Below, the mean nearest-neighbour distance and maximum atomic spin moment of 8 crystals that contain iron are shown. These values were obtained from SCAN calculations in GPAW.

| crystal | structure | mean nearest-neighbour distance (Å) | max. spin moment of an atom (μB) |
|---|---|---|---|
| FeRh | CsCl type | 2.5894 | 3.4 |
| FePd | CsCl type | 2.6254 | 3.3 |
| FePt | CsCl type | 2.6230 | 3.2 |
| FeNi | CsCl type | 2.4555 | 3.1 |
| FeCo | CsCl type | 2.4571 | 3.1 |
| Fe6SiGe2 | P-62m | 2.3643 | 2.5 |
| Fe6SiSn2 | P-62m | 2.4004 | 2.5 |
| Fe6SiGeSn | P-6 | 2.3925 | 2.5 |

The mean nearest-neighbour distance and the maximum atomic spin moment tend to rise together. A larger mean nearest-neighbour distance is mostly found with a larger maximum atomic spin moment. FePd is an exception. Its mean nearest-neighbour distance is larger than that of FeRh (2.6254 Å against 2.5894 Å). Yet its maximum atomic spin moment, 3.3 μB, is smaller than that of FeRh, 3.4 μB. The crystals that contain silicon number 3. A mean maximum atomic spin moment of 2.5 μB is found for them, against 3.2 μB for the rest. No steady rise or fall in maximum atomic spin moment is found down the group: FeNi 3.1 μB, FePd 3.3 μB, FePt 3.2 μB. Only one element is changed.